## Computed band gaps in a set of crystals of space group Pmn2_1

For 9 crystals of space group Pmn2_1, the band gaps were calculated with PBEsol+D3(BJ), using GPAW. The results are given in the following table. Structural relaxation had been carried out earlier with PBEsol, not with the method of these calculations. The mean atomic mass in the table is not a result of the calculations. It follows directly from the chemical formula.

\begin{tabular}{lrr}
\hline
crystal & mean atomic mass (u) & band gap (eV) \\
\hline
SrCaH4 & 22 & 2.719 \\
BaCaH4 & 30 & 2.112 \\
SnSiO4 & 35 & 2.002 \\
RbNaLi2O2 & 26 & 1.635 \\
HgSO4 & 49 & 1.603 \\
Al2AsP & 40 & 1.526 \\
MgCdSe2 & 74 & 1.293 \\
CaPbH4 & 42 & 0.000 \\
GaIn2Sb2As & 103 & 0.000 \\
\hline
\end{tabular}

In general, the band gap is smaller where the mean atomic mass is higher. One departure from this concerns MgCdSe2 and CaPbH4. Although the mean atomic mass of MgCdSe2 is higher, at 74 u against 42 u, its band gap is larger, at 1.293 eV against 0.000 eV.